## A worked example: Poisson's ratio, longitudinal speed of sound, shear modulus and maximum zone-centre phonon frequency without LO shift in crystals that contain niobium

Each row of the table is one of 19 crystals that contain niobium, and the columns give the Poisson's ratio, longitudinal speed of sound, shear modulus and maximum zone-centre phonon frequency without LO shift. These values were obtained by calculation with MACE-MPA-0 in MACE 0.3.16.

```
crystal             Poisson's ratio  longitudinal speed of sound (km/s)  shear modulus (GPa)  max. phonon at Γ, no LO shift (cm⁻¹)
TiTaNb2C4 (P2/m)              0.244                               8.250                200.3                                 717.8
Ba2NbFeO6 (P4/mmm)            0.264                               6.258                 77.6                                 637.0
Ti2NbCN2 (Imm2)               0.248                               8.883                166.2                                 626.3
TiNb4C2N3 (P-6m2)             0.350                               8.223                113.3                                 581.0
Ba2CaNb3O9 (Cmmm)             0.340                               6.440                 59.0                                 572.9
Nb2WCN2 (P-6m2)               0.337                               6.505                109.9                                 566.6
Ti3NbN4 (Pmmm)                0.271                               8.571                142.1                                 561.8
KLaNb2O6 (P4/mmm)             0.335                               6.819                 65.3                                 559.4
BaNb2PbO6 (P4mm)              0.335                               5.641                 57.9                                 517.2
Ta2NbPN2 (Pm)                 0.384                               4.522                 40.3                                 404.8
NbAl5Ni4 (P4/mmm)             0.305                               6.798                 77.3                                 342.3
Ta3Nb3Zn4 (Amm2)              0.369                               4.541                 46.1                                 270.5
TaNb7P8 (Fmm2)                0.257                               6.955                114.3                                 262.8
HfNb3Ge4 (Pmmn)               0.361                               4.999                 48.5                                 241.2
Nb3Co3Ru5Mo (Pmm2)            0.350                               5.648                 75.4                                 213.6
NbGe2 (I4/mmm)                0.267                               5.905                 87.4                                 207.6
Nb5W (P2/m)                   0.437                               4.838                 26.5                                 200.4
TaNbRu3W (P4mm)               0.343                               4.739                 71.8                                 179.5
NbPt3 (P6_3/mmc)              0.333                               4.733                 99.6                                 168.7
```

- A crystal with a higher longitudinal speed of sound will, more often than not, also have a higher maximum zone-centre phonon frequency without LO shift.
- NbGe2 and Ta2NbPN2 run against this tendency. NbGe2 has the higher longitudinal speed of sound of the two (5.905 km/s and 4.522 km/s), while its maximum zone-centre phonon frequency without LO shift is lower (207.6 cm⁻¹ and 404.8 cm⁻¹).
- A close match in longitudinal speed of sound does not mean a close match in maximum zone-centre phonon frequency without LO shift. With 6.819 km/s and 6.955 km/s, KLaNb2O6 and TaNb7P8 are nearly equal in longitudinal speed of sound, yet their maximum zone-centre phonon frequency without LO shift is 559.4 cm⁻¹ and 262.8 cm⁻¹.
- A mean maximum zone-centre phonon frequency without LO shift of 622.9 cm⁻¹ for the 4 crystals that contain carbon stands against 356.0 cm⁻¹ for all the others.
- Start by finding the ends of the range. TiTaNb2C4 has the highest maximum zone-centre phonon frequency without LO shift in the table, 717.8 cm⁻¹, and NbPt3 has the lowest maximum zone-centre phonon frequency without LO shift, 168.7 cm⁻¹.